What follows are calculated density and volume per atom for 13 crystals that contain zirconium. I did the calculations in VASP at the TPSS level. Unlike the other columns, the mean atomic mass needs no calculation. The formula determines it.

<table>
<tr><th>crystal</th><th>density (g/cm³)</th><th>volume per atom (Å³)</th><th>mean atomic mass (u)</th></tr>
<tr><td>Zr10AlSnPb6 (P-31m)</td><td>9.434</td><td>22.5</td><td>127.84</td></tr>
<tr><td>ZrC (NiAs type)</td><td>6.577</td><td>13.0</td><td>51.62</td></tr>
<tr><td>CaZrO3 (cubic perovskite)</td><td>4.232</td><td>14.1</td><td>35.86</td></tr>
<tr><td>ZrCrN2 (P-6)</td><td>6.548</td><td>10.9</td><td>42.81</td></tr>
<tr><td>ZrTiN2 (P-6m2)</td><td>6.390</td><td>10.9</td><td>41.78</td></tr>
<tr><td>Zr3Si3N8 (R3)</td><td>4.696</td><td>11.9</td><td>33.57</td></tr>
<tr><td>Ba2ZrHfO6 (P4/mmm)</td><td>7.200</td><td>14.8</td><td>64.04</td></tr>
<tr><td>ZrHfTi6O16 (Pmmm)</td><td>5.038</td><td>11.2</td><td>33.87</td></tr>
<tr><td>Zr10AlIn6Sn (P-31m)</td><td>7.367</td><td>21.9</td><td>97.05</td></tr>
<tr><td>ZrRuSb (half-Heusler)</td><td>8.300</td><td>20.9</td><td>104.68</td></tr>
<tr><td>ZrTi3O8 (Immm)</td><td>4.479</td><td>11.2</td><td>30.23</td></tr>
<tr><td>ZrSiC2 (P6_3mc)</td><td>4.454</td><td>13.4</td><td>35.83</td></tr>
<tr><td>ZrN (NiAs type)</td><td>7.219</td><td>12.1</td><td>52.62</td></tr>
</table>

- I see a general trend: a higher mean atomic mass usually comes with a larger volume per atom.
- An exception I noticed is ZrCrN2: its mean atomic mass of 42.81 u is above the 33.57 u of Zr3Si3N8, but its volume per atom, 10.9 Å³, is smaller than the 11.9 Å³ I get for Zr3Si3N8.
- If I take only the 3 crystals that contain titanium, the volume per atom averages 11.1 Å³. The others average 15.6 Å³.